For 8 crystals that contain niobium, the table shows effective electron mass and band gap. These are results of PBE calculations run in SIESTA 5.4.2. Crystal structures were relaxed with LDA before these calculations. Unlike the other columns, mean atomic mass follows from the formula alone.

| crystal | electron mass (mₑ) | mean atomic mass (u) | band gap (eV) |
|---|---|---|---|
| NaNbSeS (P-6m2) | 0.51 | 56.73 | 0.6 |
| Sr2NbGaO6 (P4/mmm) | 0.40 | 43.39 | 0.8 |
| NaZrNbPbO6 (F-43m) | 0.50 | 51.03 | 2.5 |
| Ta3NbO10 (Pm) | 0.69 | 56.84 | 2.8 |
| YNbSiGeO8 (I-4m2) | 2.34 | 34.21 | 3.0 |
| LuNbSiGeO8 (I-4m2) | 2.30 | 41.38 | 3.0 |
| ScNbSiGeO8 (I-4m2) | 2.25 | 30.55 | 3.2 |
| NbAlSiGeO8 (I-4m2) | 1.63 | 29.05 | 3.4 |

As a rule, though with exceptions, a crystal with a larger band gap here has a lower mean atomic mass. Ta3NbO10 goes against this. Its band gap is larger than that of Sr2NbGaO6 (2.8 eV against 0.8 eV), yet its mean atomic mass is higher (56.84 u against 43.39 u). The smallest band gap is that of NaNbSeS, 0.6 eV. The largest is that of NbAlSiGeO8, 3.4 eV. Mean band gap: 3.1 eV for the 4 crystals that contain germanium, 1.7 eV for the rest.